On the Young's modulus and elastic constant C33 of crystals of space group R-3m

Below are the Young's modulus and elastic constant C33 of 11 crystals of space group R-3m. All values were calculated with PET-OMat-S in UPET 0.3.1.

```
crystal	Young's modulus (GPa)	C33 (GPa)
NaAgCl2	23	42.63
Ge5Se4S	81	77.45
Ta2Nb3	59	200.77
Hf2NiRuSi2	119	209.19
GdMg2Pt9	74	289.54
Nb6MoN7	162	301.24
MgSnN2	263	315.25
HfNb6N7	254	338.02
Nb5C2N3	323	401.52
Ta2Co9Mo	299	416.70
NbAlC2	330	417.73
```

As a tendency, crystals with a higher elastic constant C33 also showed a higher Young's modulus. A counterexample was Ta2Nb3 compared with Ge5Se4S. Its elastic constant C33 of 200.77 GPa exceeded the 77.45 GPa of Ge5Se4S, but its Young's modulus of 59 GPa was lower than the 81 GPa of Ge5Se4S. For the crystals that contain nitrogen, 4 in all, the mean Young's modulus came to 250 GPa. The others averaged 141 GPa.